# Films that contain oxygen: mean nearest-neighbour distance and surface energy

The table below lists the mean nearest-neighbour distance and surface energy of 11 films that contain oxygen, all calculated with SevenNet-l3i5 in SevenNet.

| crystal | crystal structure | film | mean nearest-neighbour distance (Å) | surface energy (J/m²) |
|---|---|---|---|---|
| Mg2ZnSnO4(110) | I4mm | 8.7 Å | 2.021 | -0.061 |
| Cs2O(11-20) | R-3m | 4.3 Å | 2.666 | 0.162 |
| ZrTiO4(100) | Pmn2_1 | 5.8 Å | 1.859 | 0.291 |
| ErTaO4(100) | I-4m2 | 4.0 Å | 1.965 | 0.594 |
| CuO(101) | P4_2/mmc | 10.1 Å | 1.891 | 0.604 |
| Lu2O3(0001) | P-3m1 | 11.4 Å | 2.225 | 0.758 |
| Mg4VO5(001) | I4/m | 6.4 Å | 2.095 | 0.837 |
| ZrHfO4(100) | Pmmn | 7.1 Å | 2.034 | 0.887 |
| MgTiO3(0001) | R-3 | 9.2 Å | 1.902 | 0.991 |
| Al2O3(0001) | R-3c | 6.6 Å | 1.791 | 1.452 |
| HfO2(100) | P4_2/nmc | 5.3 Å | 2.068 | 1.693 |

There is no obvious connection between the mean nearest-neighbour distance and the surface energy across these crystals.